We calculated the elastic constant C11, lattice parameter a and density of 12 crystals of space group P312 with MACE-MPA-0, using MACE 0.3.16. The table collects the results.

\begin{tabular}{lrrr}
\hline
crystal & C11 (GPa) & a (Å) & density (g/cm³) \\
\hline
ScTiSO6 & 308.6 & 4.790 & 3.974 \\
YTiSO6 & 257.0 & 4.888 & 4.341 \\
CaMoSnO6 & 218.6 & 5.366 & 4.650 \\
LaTiSO6 & 230.3 & 4.966 & 4.757 \\
Al10WMo & 243.1 & 4.883 & 5.023 \\
LuTiSO6 & 270.6 & 4.843 & 6.001 \\
TaPbAsO6 & 206.9 & 5.215 & 7.193 \\
InAg5PO6 & 200.1 & 5.531 & 7.544 \\
InAg5SbO6 & 151.3 & 5.780 & 7.592 \\
Co2Cu3AuSn6 & 121.0 & 7.148 & 8.763 \\
Al7Ir3WMo & 266.1 & 4.923 & 9.854 \\
Hf6CO & 225.3 & 5.605 & 12.878 \\
\hline
\end{tabular}

Crystals with a higher elastic constant C11 mostly have a smaller lattice parameter a. Al10WMo and Al7Ir3WMo are one counterexample. The elastic constant C11 of Al7Ir3WMo (266.1 GPa) is higher than that of Al10WMo (243.1 GPa), but the lattice parameter a of Al7Ir3WMo (4.923 Å) is larger than that of Al10WMo (4.883 Å). The 4 crystals that contain sulfur have a mean elastic constant C11 of 266.6 GPa. The others average 204.1 GPa. Down one group of the periodic table: ScTiSO6 308.6 GPa, YTiSO6 257.0 GPa, LaTiSO6 230.3 GPa. The elastic constant C11 goes down at each step.